## Calculated bulk modulus and Debye temperature for crystals that contain selenium

The table below lists the bulk modulus and Debye temperature of 10 crystals that contain selenium, calculated with r2SCAN in the unnamed plane-wave code. The mean atomic mass was not a result of the calculations. It followed from the chemical formula.

| crystal | structure | bulk modulus (GPa) | mean atomic mass (u) | elastic Debye temperature (K) |
|---|---|---|---|---|
| LiIn2BiSeS | Imm2 | 34.97 | 92.8 | 186.05 |
| Mg6Te5Se | C2/m | 51.80 | 71.9 | 306.53 |
| Sn3PbSe4 | Pm-3m | 53.81 | 109.9 | 234.75 |
| ZnCd3Se4 | P-43m | 54.63 | 89.8 | 201.30 |
| Sn3PbSe2S2 | P4/mmm | 56.24 | 98.2 | 249.29 |
| GaAgSe2 | I-42d | 57.65 | 83.9 | 201.47 |
| AlInCu2Se4 | I-4 | 66.16 | 73.1 | 264.35 |
| InCuSeS | Cc | 66.98 | 72.3 | 258.52 |
| Zr3Te2Se | Cmcm | 101.01 | 101.3 | 332.31 |
| TaSeN | P4/nmm | 188.86 | 91.3 | 342.51 |

The upper end of the Debye temperature range was 342.51 K, for TaSeN. The lower end was 186.05 K, for LiIn2BiSeS. Crystals with a higher Debye temperature generally had a higher bulk modulus as well. Mg6Te5Se and GaAgSe2 went against this trend. Mg6Te5Se had the higher Debye temperature of the two (306.53 K against 201.47 K), yet its bulk modulus was lower: 51.80 GPa against 57.65 GPa.